## Crystals that contain sodium: formation energy and mean nearest-neighbour distance

Calculations with MACE-MPA-0 in MACE give the formation energy and mean nearest-neighbour distance of the 8 crystals that contain sodium shown in the table. Note on the columns: the mean atomic mass is obtained from the formula, not from the calculations.

| crystal | structure | formation energy (eV/atom) | mean nearest-neighbour distance (Å) | mean atomic mass (u) |
|---|---|---|---|---|
| NaLaZrTiO6 | P2/m | -3.1941 | 2.11 | 40 |
| NaTiTa2O6 | Fm-3m | -2.4402 | 2.16 | 53 |
| Na2Nb2Se3O3 | R3 | -1.5026 | 2.38 | 52 |
| Na4CuO3 | Cc | -1.2029 | 2.11 | 25 |
| Na2Se | P6_3/mmc | -1.0003 | 2.97 | 42 |
| NaSbTe2 | R-3m | -0.4811 | 3.15 | 100 |
| CsNaCd8P6 | Pmmm | -0.1280 | 2.81 | 78 |
| NaIn | CsCl type | -0.0779 | 3.30 | 69 |

- The highest formation energy in the table belongs to NaIn, with -0.0779 eV/atom. The lowest belongs to NaLaZrTiO6, with -3.1941 eV/atom.
- Crystals with a higher formation energy tend to have a larger mean nearest-neighbour distance as well.
- The trend does not hold for every pair. Na4CuO3 has the higher formation energy (-1.2029 eV/atom against -2.4402 eV/atom), yet its mean nearest-neighbour distance is smaller than that of NaTiTa2O6 (2.11 Å against 2.16 Å).
- For the 4 entries that contain oxygen, the formation energy averages -2.0850 eV/atom. For all other entries it averages -0.4218 eV/atom.